### Calculated surface energy and mean nearest-neighbour distance of films with (111) faces

The table lists the surface energy and mean nearest-neighbour distance of 14 films with (111) faces, calculated with PET-OMAD-S in UPET.

```json
[
  {"crystal": "Mo(111)", "crystal structure": "bcc", "film": "8.2 Å", "surface energy (J/m²)": 3.3, "mean nearest-neighbour distance (Å)": 2.5679},
  {"crystal": "Au(111)", "crystal structure": "fcc", "film": "9.3 Å", "surface energy (J/m²)": 1.0, "mean nearest-neighbour distance (Å)": 2.8763},
  {"crystal": "HfAl3(111)", "crystal structure": "Cu3Au type", "film": "11.7 Å", "surface energy (J/m²)": 1.2, "mean nearest-neighbour distance (Å)": 2.8161},
  {"crystal": "Rh(111)", "crystal structure": "fcc", "film": "10.9 Å", "surface energy (J/m²)": 2.2, "mean nearest-neighbour distance (Å)": 2.6271},
  {"crystal": "HgPt3(111)", "crystal structure": "Cu3Au type", "film": "11.5 Å", "surface energy (J/m²)": 1.2, "mean nearest-neighbour distance (Å)": 2.7749},
  {"crystal": "TaRu3(111)", "crystal structure": "Cu3Au type", "film": "8.9 Å", "surface energy (J/m²)": 2.5, "mean nearest-neighbour distance (Å)": 2.6281},
  {"crystal": "Cs2SnI6(111)", "crystal structure": "Fm-3m", "film": "13.3 Å", "surface energy (J/m²)": 0.0, "mean nearest-neighbour distance (Å)": 3.1113},
  {"crystal": "YSn3(111)", "crystal structure": "Cu3Au type", "film": "8.1 Å", "surface energy (J/m²)": 0.5, "mean nearest-neighbour distance (Å)": 3.1739},
  {"crystal": "NiAg3(111)", "crystal structure": "Cu3Au type", "film": "9.0 Å", "surface energy (J/m²)": 1.2, "mean nearest-neighbour distance (Å)": 2.6922},
  {"crystal": "Ta(111)", "crystal structure": "bcc", "film": "6.6 Å", "surface energy (J/m²)": 2.9, "mean nearest-neighbour distance (Å)": 2.6964},
  {"crystal": "PtRu3(111)", "crystal structure": "Cu3Au type", "film": "8.8 Å", "surface energy (J/m²)": 2.3, "mean nearest-neighbour distance (Å)": 2.5792},
  {"crystal": "Pd(111)", "crystal structure": "fcc", "film": "4.5 Å", "surface energy (J/m²)": 1.6, "mean nearest-neighbour distance (Å)": 2.7350},
  {"crystal": "Al3Cu(111)", "crystal structure": "Cu3Au type", "film": "6.7 Å", "surface energy (J/m²)": 0.9, "mean nearest-neighbour distance (Å)": 2.6686},
  {"crystal": "LiAu3(111)", "crystal structure": "Cu3Au type", "film": "9.2 Å", "surface energy (J/m²)": 0.9, "mean nearest-neighbour distance (Å)": 2.7901}
]
```

- A higher surface energy tends to go with a smaller mean nearest-neighbour distance.
- HfAl3(111) and Al3Cu(111) run against the tendency. HfAl3(111) has the higher surface energy, 1.2 J/m² against 0.9 J/m², yet the larger mean nearest-neighbour distance, 2.8161 Å against 2.6686 Å.
- The mean nearest-neighbour distance is largest for YSn3(111) and smallest for Mo(111), at 3.1739 Å and 2.5679 Å.